We report the formation energy and density of states near the Fermi level of 18 crystals of three elements. The values were obtained from PBE calculations in GPAW. The column for mean atomic mass is derived from the formula, not from the calculations.

```
crystal    structure  mean atomic mass (u)  formation energy (eV/atom)  DOS within 0.2 eV of the Fermi level (states/eV per atom)
KGaBr3           R3c                    70                     -1.1901                                                       0.20
ZnSn2O3         Immm                    58                     -1.0517                                                       0.13
Ti2Ta3C5        C2/m                    70                     -0.8050                                                       0.31
Al3Pd4Si          R3                    67                     -0.8004                                                       0.21
Ni3PdSi2       P-3m1                    56                     -0.4828                                                       0.55
W3Si5Ge         Fmm2                    85                     -0.2505                                                       0.11
Nb3Mn3Al2        R3m                    62                     -0.1347                                                       0.92
Mn6NiIr        P-6m2                    73                     -0.1015                                                       0.83
Nb6AlIn         Pm-3                    87                     -0.0894                                                       1.49
Co3CuTe4        P2/m                    94                     -0.0437                                                       0.74
NiCu2Sn        F-43m                    76                     -0.0424                                                       0.39
AuSn2Sb        P-3m1                   139                     -0.0395                                                       0.47
AlTlNi2       P4/mmm                    87                     -0.0212                                                       0.48
ZnSiSb2         P3m1                    84                      0.1026                                                       0.31
SiPbBi2         P3m1                   163                      0.3109                                                       0.57
AgGeN         P6_3mc                    65                      0.3151                                                       0.05
Cu2BrN         P-4m2                    55                      0.4392                                                       0.59
RuPC            Pmm2                    48                      0.5411                                                       0.45
```

The highest formation energy in the table belongs to RuPC, at 0.5411 eV/atom, and the lowest formation energy to KGaBr3, at -1.1901 eV/atom. In this table, the density of states near the Fermi level and the formation energy show no clear relation.